**Mean nearest-neighbour distances across crystals of space group Fd-3m**

The table below collects the mean nearest-neighbour distances for 6 crystals of space group Fd-3m, computed with r2SCAN+D3(BJ) in GPAW. One column doesn't come from the calculations at all. The mean atomic mass follows directly from each formula.

| crystal | mean nearest-neighbour distance (Å) | mean atomic mass (u) |
|---|---|---|
| SnS2 | 2.5674 | 60.9 |
| PdSe2 | 2.5023 | 88.1 |
| Bi2O3 | 2.1046 | 93.2 |
| SnO2 | 1.9026 | 50.2 |
| GeO2 | 1.7228 | 34.9 |
| SiO2 | 1.6095 | 20.0 |

If we look down the mean nearest-neighbour distance column, SnS2 has the largest mean nearest-neighbour distance, 2.5674 Å, while SiO2 has the smallest mean nearest-neighbour distance, 1.6095 Å. On the whole, mean atomic mass and mean nearest-neighbour distance go up together, in the sense that crystals whose mean atomic mass is higher mostly have a larger mean nearest-neighbour distance. Take Bi2O3 and SnS2, though. The mean atomic mass of Bi2O3 is higher, 93.2 u to 60.9 u, but its mean nearest-neighbour distance, at 2.1046 Å, is smaller than the 2.5674 Å of SnS2. Here is a group trend. Moving one element down its column of the periodic table, the mean nearest-neighbour distance grows each time: SiO2 1.6095 Å, GeO2 1.7228 Å, SnO2 1.9026 Å.